Table of surface energy, electron affinity, ionisation energy and mean nearest-neighbour distance, films with (11-20) faces

11 films with (11-20) faces are listed below with their surface energy, electron affinity, ionisation energy and mean nearest-neighbour distance. All values were calculated with r2SCAN in the unnamed code.

\begin{tabular}{lrrrrrr}
\hline
crystal & crystal structure & film & surface energy (J/m²) & electron affinity (eV) & ionisation energy (eV) & mean nearest-neighbour distance (Å) \\
\hline
Sr2ScBiO6(11-20) & R-3 & 11.6 Å & 1.2 & 4.55 & 6.19 & 2.1195 \\
AlInP2(11-20) & P3m1 & 6.0 Å & 0.8 & 4.34 & 5.80 & 2.3836 \\
ZnCdSe2(11-20) & P3m1 & 12.4 Å & 0.3 & 4.05 & 5.97 & 2.4761 \\
WMoN2(11-20) & P3m1 & 5.9 Å & 1.3 & 3.97 & 4.10 & 1.9621 \\
In4AsP3(11-20) & P3m1 & 10.5 Å & 0.6 & 3.93 & 5.44 & 2.5437 \\
MgS2(11-20) & R-3m & 10.0 Å & 0.7 & 3.78 & 5.19 & 2.2333 \\
AlGa4As5(11-20) & R3m & 4.0 Å & 0.6 & 3.58 & 5.56 & 2.3869 \\
ScInN2(11-20) & R-3m & 14.8 Å & 2.3 & 3.49 & 4.30 & 2.1998 \\
InBiO3(11-20) & R3c & 11.7 Å & 1.1 & 3.44 & 6.20 & 2.1215 \\
SnPbTeS(11-20) & R3m & 4.4 Å & 0.2 & 3.35 & 4.82 & 2.7247 \\
Zn2BeSe2S(11-20) & P3m1 & 9.5 Å & 0.3 & 3.22 & 6.03 & 2.2532 \\
\hline
\end{tabular}

Where the mean nearest-neighbour distance is larger, the surface energy is usually lower. One case against the trend: for In4AsP3(11-20) the mean nearest-neighbour distance is 2.5437 Å and the surface energy is 0.6 J/m², for Zn2BeSe2S(11-20) the mean nearest-neighbour distance is 2.2532 Å and the surface energy is 0.3 J/m². The larger mean nearest-neighbour distance here comes with the higher surface energy. SnPbTeS(11-20) has the largest mean nearest-neighbour distance in the table (2.7247 Å), and WMoN2(11-20) has the smallest mean nearest-neighbour distance (1.9621 Å).